Computed band gaps of selected crystals of three elements

For 10 crystals of three elements, the band gaps were calculated with r2SCAN+rVV10 using the unnamed code, and the results are collected in the table below. Structural relaxation was done beforehand, with r2SCAN+D3(BJ). Unlike the other columns, the mean atomic mass was not calculated. It is fixed by the formula of each crystal.

| crystal | mean atomic mass (u) | band gap (eV) |
|---|---|---|
| Ga2CdBi2 (Cmmm) | 133.96 | 0.00 |
| Si5Ge2C5 (Cm) | 28.81 | 0.00 |
| Ga2CdAs2 (Cmmm) | 80.34 | 0.00 |
| Ga2CdSb2 (Cmmm) | 99.08 | 0.00 |
| Ga2CdPb2 (Cmmm) | 133.25 | 0.00 |
| Bi2Sb4Te9 (Cm) | 136.89 | 0.41 |
| Bi4Sb2Te9 (C2/m) | 148.52 | 0.58 |
| VMoO5 (P4/n) | 32.41 | 0.68 |
| WMoTe4 (Cm) | 131.70 | 0.96 |
| Au2SO4 (Fddd) | 70.00 | 1.26 |

For this set of crystals, the band gap neither rises nor falls consistently with the mean atomic mass. A similar mean atomic mass does not imply a similar band gap. For Ga2CdPb2 and WMoTe4 the mean atomic masses are 133.25 u and 131.70 u, whereas the band gaps are 0.00 eV and 0.96 eV.